Listed below are 7 films that contain oxygen with their electron affinity and band gap, as obtained from r2SCAN+rVV10 calculations in VASP. Prior to these calculations, all structures were relaxed with r2SCAN.

| crystal | crystal structure | film | electron affinity (eV) | band gap (eV) |
|---|---|---|---|---|
| Al2CO(11-20) | P-6m2 | 8.6 Å | 2.615 | 2.7 |
| ZrGeO4(010) | Cmmm | 13.4 Å | 5.944 | 1.7 |
| Bi2O3(100) | P2_1/c | 10.8 Å | 1.890 | 2.8 |
| Ga2O3(0001) | R-3c | 9.0 Å | 3.586 | 3.5 |
| SnSiO4(010) | P2_12_12 | 4.9 Å | 4.795 | 3.6 |
| LiHC2O2(010) | P-1 | 9.4 Å | 3.198 | 3.4 |
| Sc2HfGeO7(010) | Cm | 8.8 Å | 2.569 | 4.4 |

Among the listed crystals, the band gap of Sc2HfGeO7(010) is largest and that of ZrGeO4(010) is smallest, with 4.4 eV and 1.7 eV respectively. No clear relation between the electron affinity and the band gap is seen in this table. A similar electron affinity does not imply a similar band gap, as seen for Al2CO(11-20) (2.615 eV, 2.7 eV) and Sc2HfGeO7(010) (2.569 eV, 4.4 eV).